In this table you will find 6 point defects in crystals that contain sulfur. I computed their maximum atomic spin moment and gap between filled and empty levels with HSE06, running the unnamed code. For the structures I relied on a prior relaxation with r2SCAN+rVV10, a separate method from the one behind these numbers.

```
crystal,crystal structure,defect,max. spin moment of an atom (μB),gap between filled and empty levels (eV)
PtS2,CdI2 type,"Bi-doped, cell of 27 atoms",0.1,0.590
SnS2,P6_3mc,"Au-doped, cell of 54 atoms",0.3,0.979
PdGeS3,C2/m,"Bi-doped, cell of 30 atoms",0.3,0.739
WMo3Te7S,Cm,"Bi-doped, cell of 48 atoms",0.5,0.394
ZrS2,CdI2 type,"W-doped, cell of 27 atoms",1.2,0.370
HfS2,CdI2 type,"Mn-doped, cell of 27 atoms",3.5,1.068
```

I can make out no clear relation between maximum atomic spin moment and gap between filled and empty levels in this table. The maximum atomic spin moment ranges from 0.1 μB for Bi-doped PtS2 up to 3.5 μB for Mn-doped HfS2.